What follows is a set of 12 point defects in crystals that contain niobium, with the maximum shift of a host atom and defect formation energy of each worked out by calculation with PBE in VASP.

| crystal | crystal structure | defect | max. shift of a host atom (Å) | defect formation energy (eV) |
|---|---|---|---|---|
| NbAlFe2 | Heusler | Nb-on-Al antisite, cell of 32 atoms | 0.058 | 2.0 |
| Nb2AlC | P6_3/mmc | Nb-on-Al antisite, cell of 32 atoms | 0.061 | 1.3 |
| Nb5Sb4 | I4/m | H interstitial, cell of 28 atoms | 0.072 | -0.4 |
| Hf5Nb3N8 | P2/m | Nb vacancy (site 1 of 2), cell of 31 atoms | 0.095 | 0.5 |
| TaNbCN | R3m | Nb vacancy, cell of 27 atoms | 0.146 | 1.9 |
| TiNbAl6 | C2/m | Al vacancy (next to 8 Al, 3 Nb and 1 Ti), cell of 23 atoms | 0.149 | 2.7 |
| TiNb2CN2 | P-3m1 | H interstitial, cell of 25 atoms | 0.189 | 2.0 |
| ZrHf4NbN6 | P3m1 | Hf vacancy (site 4 of 4), cell of 35 atoms | 0.213 | 2.3 |
| Ba2NbSnO6 | P4/mmm | Ba vacancy, cell of 29 atoms | 0.251 | 2.8 |
| NbPO5 | P4/nmm | P vacancy, cell of 27 atoms | 0.321 | 15.5 |
| Hf3NbO8 | Pmm2 | H interstitial, cell of 25 atoms | 0.618 | 0.5 |
| BaCaNb2O6 | Amm2 | O interstitial, cell of 31 atoms | 0.731 | -1.9 |

Of all the crystals here, the P vacancy in NbPO5 has the highest defect formation energy, at 15.5 eV, and the O interstitial in BaCaNb2O6 the lowest defect formation energy, at -1.9 eV. In this table, the defect formation energy does not rise or fall in any consistent way with the maximum shift of a host atom. All defects considered are neutral. Their energies are given for atoms swapped with the pure elements.